# Table of change in volume per atom and substitution energy for point defects in crystals that contain tantalum

The table below covers 13 point defects in crystals that contain tantalum. For each one it gives the change in volume per atom and substitution energy as I computed them with PET-MAD-S 1.6 in UPET 0.3.1.

| crystal | crystal structure | defect | change in volume (%) | substitution energy (eV) |
|---|---|---|---|---|
| TaNb3C4 | P-6m2 | Sb-doped, cell of 32 atoms | 1.23 | 5.859 |
| HfTaN2 | P-6m2 | Se-doped, cell of 36 atoms | 4.36 | 5.421 |
| TaN | WC type | Mo-doped, cell of 36 atoms | -0.40 | 1.704 |
| TaNb2C3 | P-3m1 | Mo-doped, cell of 24 atoms | -0.88 | 1.539 |
| Ta2C | CdI2 type | W-doped, cell of 27 atoms | -0.65 | 0.964 |
| TaNbAsP | Imm2 | Ge-doped, cell of 36 atoms | 0.04 | 0.726 |
| TaCu3Te4 | P-43m | P-doped, cell of 32 atoms | -1.72 | 0.523 |
| Ta2NbC3 | P-3m1 | V-doped, cell of 24 atoms | -1.61 | 0.365 |
| TaNbCN | P3m1 | P-doped, cell of 36 atoms | 2.16 | 0.305 |
| TiTaNb2C2 | P3m1 | Hf-doped, cell of 24 atoms | 0.92 | -0.065 |
| TaC | rock salt | Zr-doped, cell of 54 atoms | 0.61 | -0.738 |
| Ta3Mo2C5 | C2/m | Zr-doped, cell of 30 atoms | 0.83 | -0.796 |
| TaNb3N4 | P-6m2 | Hf-doped, cell of 24 atoms | 0.60 | -0.845 |

The change in volume per atom ranges from -1.72 % for P-doped TaCu3Te4 up to 4.36 % for Se-doped HfTaN2. As far as I can tell, the change in volume per atom doesn't follow the substitution energy here, in either direction. These are neutral defects. Their energies are for atoms exchanged with the pure elements.